**Results for crystals that contain magnesium, density, Fermi velocity and band gap**

Below you'll find density, Fermi velocity and band gap of 8 crystals that contain magnesium, as calculated with PBE in SIESTA 5.4.2.

| crystal | density (g/cm³) | mean Fermi velocity (×10⁵ m/s) | band gap (eV) |
|---|---|---|---|
| Mg2Bi (antifluorite) | 4.6 | 6.3 | 0.00 |
| MgRuP2 (R3m) | 3.7 | 3.2 | 0.00 |
| MgCd (Fd-3m) | 5.3 | 13.2 | 0.00 |
| MgZn2Au (Heusler) | 9.1 | 14.2 | 0.00 |
| MgB2 (P6/mmm) | 2.6 | 8.3 | 0.00 |
| MgPb (Pmma) | 7.2 | 10.9 | 0.00 |
| Mg3Bi (Cu3Au type) | 4.7 | 10.4 | 0.00 |
| LaMg3 (Fm-3m) | 3.3 | 5.5 | 0.00 |

In general, a higher density comes with a higher Fermi velocity in this table. MgRuP2 goes against this: its density is higher than that of MgB2 (3.7 g/cm³ against 2.6 g/cm³), yet its Fermi velocity is lower, 3.2 ×10⁵ m/s against 8.3 ×10⁵ m/s. The highest density in the table belongs to MgZn2Au at 9.1 g/cm³, and the lowest to MgB2 at 2.6 g/cm³.